Formation energy, volume per atom and density of crystals of space group Cm that contain oxygen

For 14 crystals of space group Cm that contain oxygen we have calculated the formation energy, volume per atom and density with SevenNet-l3i5+D3(BJ), using SevenNet, and the results are collected in the following table. The mean atomic mass listed in the table follows from the formula of each crystal and does not depend on the calculations.

```
crystal,mean atomic mass (u),formation energy (eV/atom),volume per atom (Å³),density (g/cm³)
MgSiO3,20.1,-2.56,9.7,3.42
ZnSiO3,28.3,-2.02,10.0,4.69
AlGa2InO6,37.7,-2.01,11.3,5.53
MgZnO2,30.4,-2.08,12.0,4.20
Y2AlGaO6,37.1,-2.91,12.2,5.05
HfZn2SnO6,52.4,-2.13,12.5,6.99
SnSiO3,39.0,-2.02,12.7,5.10
SiGeN2O,28.9,-1.13,12.8,3.76
MgZn4CdO6,41.2,-1.57,12.8,5.35
HfIn2SiO7,49.8,-2.43,13.7,6.04
Zn2CdSn3O6,57.9,-1.22,17.2,5.59
ZnCd2Sn3O6,61.9,-1.18,18.1,5.68
CdSnO2,65.8,-1.15,18.8,5.80
Cs3Rb5O4,74.2,-1.05,32.9,3.74
```

In most cases, a crystal with a higher formation energy also has a larger volume per atom, though this should be read as a tendency rather than a strict rule. The tendency does not hold for AlGa2InO6 and HfIn2SiO7. With a higher formation energy (−2.01 eV/atom against −2.43 eV/atom), AlGa2InO6 still has a smaller volume per atom (11.3 Å³ against 13.7 Å³). We see the same kind of departure in ZnSiO3 and Y2AlGaO6. Of the two, ZnSiO3 has the higher formation energy, with −2.02 eV/atom against −2.91 eV/atom for Y2AlGaO6, and yet the volume per atom of ZnSiO3, 10.0 Å³, is smaller than that of Y2AlGaO6, 12.2 Å³. Of the crystals in the table, Cs3Rb5O4 has the highest formation energy, −1.05 eV/atom, and Y2AlGaO6 the lowest, −2.91 eV/atom.